**Computed minimum direct gap, lattice parameter a and density of selected crystals of space group P4/mmm that contain sulfur**

Listed are 6 crystals of space group P4/mmm that contain sulfur with their minimum direct gap, lattice parameter a and density, as calculated by LAK in VASP 6.6.1. The mean atomic mass is not a result of the calculations but follows from the formula.

| crystal | mean atomic mass (u) | minimum direct gap (eV) | a (Å) | density (g/cm³) |
|---|---|---|---|---|
| Mg3ZnS4 | 33 | 2.484 | 3.6683 | 3.170 |
| MgCdS2 | 50 | 2.361 | 3.8221 | 4.221 |
| TiPbSO2 | 64 | 0.737 | 3.9887 | 6.684 |
| Pb2TeS | 144 | 0.737 | 4.5386 | 7.213 |
| Pb2SeS | 131 | 1.065 | 4.3822 | 7.337 |
| HfPbSO2 | 90 | 2.251 | 4.1315 | 8.425 |

Crystals with a larger minimum direct gap tend to have a lower mean atomic mass, though not without exceptions. One departure from this is found for Pb2SeS compared with TiPbSO2. The minimum direct gap is larger for Pb2SeS (1.065 eV against 0.737 eV), but the mean atomic mass is higher (131 u against 64 u).